Values of mean nearest-neighbour distance, formation energy and density for a set of crystals of space group I-4

Below are the mean nearest-neighbour distance, formation energy and density of 8 crystals of space group I-4. None of these numbers comes from experiment. They were all calculated in UPET at the PET-OMat-S level.

| crystal | mean nearest-neighbour distance (Å) | formation energy (eV/atom) | density (g/cm³) |
|---|---|---|---|
| CaMgSi2P4 | 2.364 | −0.5119 | 2.36 |
| LiCdPS4 | 2.190 | −0.6416 | 2.72 |
| AlCuSiSe4 | 2.357 | −0.5337 | 4.43 |
| MgCu2SiTe4 | 2.614 | −0.2606 | 5.04 |
| Zn2GeSnAs4 | 2.508 | −0.1650 | 5.18 |
| Cd2GeSnAs4 | 2.561 | −0.0988 | 5.31 |
| AlGaAu2S4 | 2.352 | −0.4818 | 5.96 |
| Hg2GeSnAs4 | 2.570 | 0.0200 | 6.57 |

Which crystal has the largest mean nearest-neighbour distance? It is MgCu2SiTe4, at 2.614 Å. The smallest belongs to LiCdPS4, at 2.190 Å. Now compare mean nearest-neighbour distance and formation energy. Crystals with a larger mean nearest-neighbour distance mostly have a higher formation energy as well. This is a tendency, not a strict rule. Here is a case that breaks the rule. MgCu2SiTe4 has a mean nearest-neighbour distance of 2.614 Å, Cd2GeSnAs4 one of 2.561 Å. So the mean nearest-neighbour distance is larger for MgCu2SiTe4. Its formation energy is −0.2606 eV/atom, though, and that is lower than −0.0988 eV/atom for Cd2GeSnAs4. In the series Zn2GeSnAs4 2.508 Å, Cd2GeSnAs4 2.561 Å, Hg2GeSnAs4 2.570 Å, one element moves down its group. With each step the mean nearest-neighbour distance gets larger.